For 6 crystals that contain carbon, maximum atomic spin moments were calculated with PBEsol using CP2K. The results are tabulated below. All structures had been relaxed with r2SCAN before these calculations. The mean atomic mass column follows directly from each formula and was not calculated.

| crystal | mean atomic mass (u) | max. spin moment of an atom (μB) |
|---|---|---|
| MnCO3 (R-3c) | 22.99 | 4.8 |
| FeCO3 (R-3c) | 23.17 | 3.7 |
| Mn3PtC (P-4m2) | 74.38 | 3.3 |
| TiTa2Cr2C5 (I4/mmm) | 57.38 | 2.1 |
| Li4VCO6 (C2) | 15.56 | 1.0 |
| Nb2VCN2 (I4mm) | 46.13 | 0.0 |

MnCO3 has the largest maximum atomic spin moment in the table, 4.8 μB. The smallest maximum atomic spin moment, 0.0 μB, belongs to Nb2VCN2. In this set, the maximum atomic spin moment does not follow the mean atomic mass in any clear way.